The density and volume per atom of crystals of three elements, as calculated

For 17 crystals of three elements, I calculated the density and volume per atom with rev-vdW-DF2 in VASP 6.6.1, and the results are in the table below.

| crystal | structure | density (g/cm³) | volume per atom (Å³) |
|---|---|---|---|
| Hf2NbTe6 | P-31m | 7.92 | 28.32 |
| W3MoTe8 | Pmm2 | 9.07 | 25.44 |
| HfSeS | R3m | 6.86 | 23.35 |
| Ni4Cu5Pt | P4/mmm | 10.65 | 11.66 |
| Mo2SeS3 | Cm | 5.50 | 18.48 |
| Sb4Se3S3 | Pmc2_1 | 5.33 | 25.54 |
| SnTeS | P3m1 | 5.65 | 27.28 |
| B4P3N | Imm2 | 2.17 | 14.36 |
| GeBi2Te4 | I-4m2 | 7.09 | 33.50 |
| W2Te3Se | Pm | 9.21 | 24.93 |
| CdSn2O3 | Cmme | 6.23 | 17.67 |
| WTeS | Pm | 8.68 | 21.90 |
| ZnFeO2 | P4/mmm | 6.25 | 10.17 |
| Ti4GeC2 | R3m | 4.63 | 14.77 |
| SrGeS3 | R3m | 3.83 | 22.21 |
| SeSI4 | Cmmm | 4.42 | 38.76 |
| InB7N8 | Cmm2 | 3.21 | 9.77 |

I can't see any clear relation between the volume per atom and the density in this table. Keep in mind that density is just the mean atomic mass over the volume per atom. In u and Å³, a factor of 1.6605 turns that into g/cm³. In terms of density, the range runs from 2.17 g/cm³ for B4P3N up to 10.65 g/cm³ for Ni4Cu5Pt. Averaged over the 3 crystals that contain tungsten, the density comes to 8.99 g/cm³. For the rest it is 5.70 g/cm³. Take W3MoTe8 and Sb4Se3S3. Their volume per atom is almost equal (25.44 Å³ against 25.54 Å³), while their density differs clearly (9.07 g/cm³ against 5.33 g/cm³).